We calculated the band gap and formation energy of 8 crystals of space group C2. The method was PBEsol. The calculations ran in GPAW 26.7.0. The mean atomic mass comes from the formula alone. No calculation was needed for it.

```
crystal     mean atomic mass (u)  band gap (eV)  formation energy (eV/atom)
Ta2Nb2PN3                  77.59            0.0                       -1.00
CdSi2SnO7                  36.30            2.7                       -2.20
HfCoNiSi2                  70.46            0.0                       -0.81
InAu4Sn                   170.23            0.0                       -0.12
HfSi3O8                    32.56            5.2                       -2.85
Si5Ge6Pb                   65.28            0.3                        0.09
In2B3N5                    33.21            2.1                       -0.42
TiNiSi2Ge2                 51.33            0.0                       -0.19
```

The mean atomic mass of HfSi3O8 is 32.56 u, close to the 33.21 u of In2B3N5. Yet the band gap of HfSi3O8 is 5.2 eV, while that of In2B3N5 is 2.1 eV. The mean atomic mass and the band gap tend to move in opposite directions. There may be exceptions. An exception is CdSi2SnO7. Its mean atomic mass of 36.30 u is higher than the 33.21 u of In2B3N5. Its band gap of 2.7 eV is larger than the 2.1 eV of In2B3N5.

Expect the band gaps from PBEsol to be smaller than measured ones, as is usual.